Calculations with optB88-vdW in CP2K 2026.2 supplied the density of states near the Fermi level and lattice parameter a shown here for 6 crystals of space group P6/mmm that contain boron.

| crystal | DOS within 0.2 eV of the Fermi level (states/eV per atom) | a (Å) |
|---|---|---|
| ZrB2 | 0.10 | 3.17 |
| HfB2 | 0.10 | 3.14 |
| NbB2 | 0.36 | 3.11 |
| TaB2 | 0.35 | 3.08 |
| AlB2 | 0.13 | 3.00 |
| VB2 | 0.42 | 2.99 |

ZrB2 has the largest lattice parameter a in the table, at 3.17 Å, and VB2 the smallest, at 2.99 Å. Sorting by density of states near the Fermi level shows a tendency: the higher the density of states near the Fermi level, the smaller the lattice parameter a, with some departures. NbB2 and AlB2 run against this tendency: NbB2 has the higher density of states near the Fermi level of the two (0.36 states/eV per atom against 0.13 states/eV per atom), yet its lattice parameter a is larger (3.11 Å against 3.00 Å).